The table lists elastic constant C12, formation energy and Young's modulus for 16 crystals of space group R-3m. All values were calculated with PET-OMat-S in UPET 0.3.1.

| crystal | C12 (GPa) | formation energy (eV/atom) | Young's modulus (GPa) |
|---|---|---|---|
| Sc7AlN8 | 108 | −1.8537 | 346.83 |
| Ti4NbN5 | 168 | −1.6134 | 363.94 |
| Sc4InN5 | 100 | −1.5081 | 305.32 |
| TiMoN2 | 237 | −0.9810 | 259.00 |
| SrHfSb2 | 28 | −0.7192 | 68.08 |
| Y4InAgHg2 | 46 | −0.4668 | 56.32 |
| MoSn3S8 | 17 | −0.3845 | 53.55 |
| ZnPbTe2 | 40 | −0.2766 | 28.20 |
| Ge5Se4S | 25 | −0.2014 | 81.35 |
| In2Ni3 | 88 | −0.1336 | 124.03 |
| Cu3Pt2 | 125 | −0.0543 | 181.54 |
| HfW4C5 | 215 | −0.0271 | 378.16 |
| MnFe4Ni2 | 113 | 0.0962 | 130.68 |
| In2Fe3 | 86 | 0.1091 | 90.67 |
| CoRu4 | 159 | 0.1616 | 376.27 |
| Al8Ge5B | 53 | 0.1953 | 40.71 |

There is no clear link between formation energy and Young's modulus in these data. Split the table in two. The 4 crystals that contain nitrogen have a mean formation energy of −1.4890 eV/atom. The rest have a mean of −0.1418 eV/atom.